## Formation energy and band gap of crystals of space group Cm

Using SIESTA 5.4.2 and AM05, the formation energy and band gap were calculated for 15 crystals of space group Cm, as listed in the table below.

```
crystal,formation energy (eV/atom),band gap (eV)
AlGaO3,-2.395,2.96
Al2GaInO6,-2.275,2.36
MnCdS2,-0.503,1.45
MgCd4HgSe3S3,-0.648,0.91
MgCd4HgSe4S2,-0.638,0.87
Al2GaIn3N6,-0.529,0.80
MgCd4HgSe6,-0.629,0.70
MgZn4HgO6,-1.400,0.30
Bi3P,0.093,0.00
Cu6SeS5,-0.097,0.00
Bi3Sb,0.007,0.00
W4Si5Ge3,-0.287,0.00
Bi3As,0.014,0.00
InAlSb2,0.040,0.00
CoNiPt6Si8,-0.706,0.00
```

Crystals with a larger band gap mostly have a lower formation energy. MnCdS2 and MgZn4HgO6 go against this: MnCdS2 has a band gap of 1.45 eV and MgZn4HgO6 one of 0.30 eV, but the formation energy is -0.503 eV/atom for MnCdS2 and -1.400 eV/atom for MgZn4HgO6, so that of MnCdS2 is higher.

On average, the formation energy comes to -2.023 eV/atom for the 3 crystals that contain oxygen and to -0.324 eV/atom for the remaining ones. The formation energy ranges from -2.395 eV/atom for AlGaO3 up to 0.093 eV/atom for Bi3P. With AM05, calculated band gaps tend to come out smaller than measured values.